## Results for films with (0001) faces: density of states near the Fermi level and surface energy

For 11 films with (0001) faces, the table gives the density of states near the Fermi level and surface energy as calculated with PBE in CP2K 2026.2.

| crystal | crystal structure | film | DOS within 0.2 eV of the Fermi level (states/eV per atom) | surface energy (J/m²) |
|---|---|---|---|---|
| Ga3Ni2(0001) | P-3m1 | 14.8 Å | 0.3 | 1.36 |
| Pt2Si3(0001) | P6_3/mmc | 18.2 Å | 0.3 | 1.15 |
| Al3Ni2(0001) | P-3m1 | 4.9 Å | 0.3 | 1.63 |
| VSi2(0001) | P6_422 | 12.6 Å | 0.8 | 2.18 |
| TaSi2(0001) | P6_222 | 6.6 Å | 0.8 | 2.41 |
| ZnPd3(0001) | P6_3/mmc | 4.5 Å | 1.0 | 1.23 |
| WPb2(0001) | P6_222 | 5.1 Å | 1.1 | 0.33 |
| Zr(0001) | P6/mmm | 14.7 Å | 1.1 | 2.01 |
| Rh(0001) | hcp | 13.2 Å | 2.0 | 2.03 |
| Ti3In(0001) | P6_3/mmc | 4.7 Å | 2.2 | 1.58 |
| Pd(0001) | hcp | 4.6 Å | 2.4 | 1.26 |

Averaged over the 3 crystals that contain silicon, the density of states near the Fermi level is 0.6 states/eV per atom. Over the remaining crystals it is 1.3 states/eV per atom. In this table, the density of states near the Fermi level and the surface energy are not related in any clear way.